# Exercise: shear modulus, minimum optical phonon frequency and bulk modulus of crystals of space group Pmm2

The shear modulus, minimum optical phonon frequency and bulk modulus of 13 crystals of space group Pmm2 are given below. These values come from calculations with PET-OMat-S in UPET.

| crystal | shear modulus (GPa) | min. optical phonon at Γ (cm⁻¹) | bulk modulus (GPa) |
|---|---|---|---|
| Cd3HgSe2S2 | 15.86 | 28.3 | 47.6 |
| MnZn2NiTe4 | 11.45 | 37.1 | 45.1 |
| ZnAg6Si | 21.73 | 39.5 | 86.5 |
| IrMoSiGe | 59.93 | 40.0 | 209.2 |
| MgCdPCl | 13.21 | 54.7 | 29.1 |
| Al4Co2RhRu | 109.45 | 72.6 | 183.5 |
| Ni2Cu3AgSn2 | 31.01 | 78.4 | 115.9 |
| VRe3P4 | 105.79 | 88.9 | 224.8 |
| TiAlCu6 | 47.11 | 95.6 | 138.4 |
| Ni3Pd2PtRu2 | 83.14 | 98.1 | 206.2 |
| Al4SbPN2 | 38.05 | 101.2 | 103.6 |
| Co7Ni | 94.89 | 135.8 | 155.4 |
| MnFeNi5Ru | 92.25 | 138.9 | 171.0 |

The bulk modulus and the shear modulus go roughly hand in hand here. A higher bulk modulus generally comes with a higher shear modulus. An exception to the trend: IrMoSiGe has a higher bulk modulus than Co7Ni (209.2 GPa against 155.4 GPa), but a lower shear modulus (59.93 GPa against 94.89 GPa). We now average the shear modulus over two groups. For the 3 crystals that contain ruthenium, the mean is 94.95 GPa. For all others it is 43.90 GPa. For Al4Co2RhRu the shear modulus is 109.45 GPa, the highest value in the table. For MnZn2NiTe4 it is 11.45 GPa, the lowest value.